The table below lists the minimum optical phonon frequency, maximum zone-centre phonon frequency without LO shift and formation energy of 7 crystals of space group Imm2, which I calculated with PBE in GPAW 26.7.0.

\begin{tabular}{lrrr}
\hline
crystal & min. optical phonon at Γ (cm⁻¹) & max. phonon at Γ, no LO shift (cm⁻¹) & formation energy (eV/atom) \\
\hline
ZnHg2Te3 & 24 & 163 & -0.282 \\
NaCdAu2Ge2 & 35 & 199 & -0.179 \\
Ga2InSb3 & 45 & 204 & -0.155 \\
Ga3Sb2As & 55 & 244 & -0.216 \\
Si2Ge3Sn & 64 & 388 & 0.054 \\
Ga2BAs3 & 75 & 588 & -0.128 \\
Si2SnC3 & 192 & 817 & 0.136 \\
\hline
\end{tabular}

Sorting by formation energy roughly sorts by minimum optical phonon frequency too, since higher formation energies tend to come with higher minimum optical phonon frequencies. NaCdAu2Ge2 and Ga3Sb2As go against this. NaCdAu2Ge2 has the higher formation energy of the two, -0.179 eV/atom compared with -0.216 eV/atom, but its minimum optical phonon frequency, 35 cm⁻¹, is lower than the 55 cm⁻¹ of Ga3Sb2As. Si2SnC3 has the highest formation energy in the table, 0.136 eV/atom, and ZnHg2Te3 has the lowest formation energy, -0.282 eV/atom.